## Crystals that contain selenium: density and band gap

The 7 crystals that contain selenium in the table are listed with their density and band gap. These were obtained from calculations with PBE+D3 in CP2K 2026.2. The mean atomic mass requires no calculation beyond the formula.

| crystal | structure | density (g/cm³) | mean atomic mass (u) | band gap (eV) |
|---|---|---|---|---|
| Hg4Te2SeS | Aem2 | 7.713 | 146.07 | 0.000 |
| TeSe3 | Im-3m | 6.111 | 91.13 | 0.000 |
| Cd2HgTe2Se | I-4m2 | 6.356 | 126.60 | 0.000 |
| Ga2TeSe | P3m1 | 5.079 | 86.50 | 0.369 |
| Zn4CdSe5 | I-4m2 | 5.313 | 76.88 | 1.039 |
| Zn3SeS2 | P3m1 | 4.539 | 56.54 | 1.487 |
| Li2H2SeO5 | P2_1 | 2.613 | 17.49 | 3.804 |

Of the crystals in the table, 4 contain tellurium. Their mean band gap is 0.092 eV, against 2.110 eV for the remaining ones. A larger band gap generally goes with a lower mean atomic mass.